**Calculated surface energy, minimum direct gap, mean nearest-neighbour distance and electron affinity of films that contain indium**

The following table gives the surface energy, minimum direct gap, mean nearest-neighbour distance and electron affinity of 11 films that contain indium, as calculated in the unnamed code with r2SCAN.

| crystal | crystal structure | film | surface energy (J/m²) | minimum direct gap (eV) | mean nearest-neighbour distance (Å) | electron affinity (eV) |
|---|---|---|---|---|---|---|
| Sc4InN5(110) | I4/mmm | 6.8 Å | 1.260 | 1.4 | 2.206 | 2.57 |
| GaIn2P3(11-20) | P3m1 | 4.1 Å | 0.579 | 2.3 | 2.390 | 3.56 |
| TaInO4(010) | P2/c | 11.6 Å | 0.971 | 3.8 | 1.948 | 3.57 |
| ScInN2(110) | P4/mmm | 4.5 Å | 1.083 | 0.9 | 2.193 | 3.58 |
| InSb(001) | Pa-3 | 4.0 Å | 0.270 | 1.7 | 2.795 | 3.70 |
| Ga2InAs2P(11-20) | P3m1 | 8.2 Å | 0.606 | 1.6 | 2.429 | 3.79 |
| GaInAsP(010) | Cm | 6.2 Å | 0.626 | 1.3 | 2.432 | 4.30 |
| Ga3In3Sb2As4(010) | Cm | 6.4 Å | 0.607 | 0.7 | 2.536 | 4.47 |
| InBiS2(010) | P2_1/m | 11.1 Å | 0.288 | 0.8 | 2.574 | 4.61 |
| GaIn2AsP2(010) | Cc | 6.2 Å | 0.723 | 1.1 | 2.419 | 4.68 |
| InN(10-10) | wurtzite | 9.3 Å | 1.427 | 0.5 | 2.096 | 4.73 |

Of the crystals in the table, TaInO4(010) has the largest minimum direct gap, at 3.8 eV, and InN(10-10) has the smallest, at 0.5 eV. In most cases, a larger electron affinity goes together with a smaller minimum direct gap. Comparing TaInO4(010) with Sc4InN5(110) shows an exception. The electron affinity of TaInO4(010) is larger (3.57 eV against 2.57 eV), while its minimum direct gap is larger (3.8 eV against 1.4 eV). Although GaIn2P3(11-20) and ScInN2(110) share almost the same electron affinity (3.56 eV against 3.58 eV), the minimum direct gap of GaIn2P3(11-20) is 2.3 eV and that of ScInN2(110) is 0.9 eV.